Below are 9 films that contain arsenic with their mean nearest-neighbour distance and work function. All values are calculated: LDA, run in VASP.

| crystal | crystal structure | film | mean nearest-neighbour distance (Å) | work function (eV) |
|---|---|---|---|---|
| Nb2AsP(010) | Imm2 | 5.1 Å | 2.49 | 4.65 |
| AlGaSbAs(11-20) | R3m | 6.2 Å | 2.48 | 5.14 |
| NbAs(110) | I4_1md | 4.8 Å | 2.57 | 4.90 |
| RbKRe4As4(010) | C2/m | 4.0 Å | 2.62 | 4.33 |
| AlCoNiAs(010) | Pmc2_1 | 5.7 Å | 2.27 | 4.71 |
| Al2GaAsN2(100) | I-4m2 | 5.1 Å | 1.96 | 4.21 |
| InPd2As(100) | Pmn2_1 | 5.3 Å | 2.49 | 4.72 |
| BeSnAs2(11-20) | R3m | 5.9 Å | 2.32 | 5.43 |
| SrAgAs(11-20) | P6_3/mmc | 6.7 Å | 2.71 | 4.26 |

There is no obvious link between the work function and the mean nearest-neighbour distance in these data. SrAgAs(11-20) has the largest mean nearest-neighbour distance in the table, 2.71 Å. Al2GaAsN2(100) has the smallest, 1.96 Å.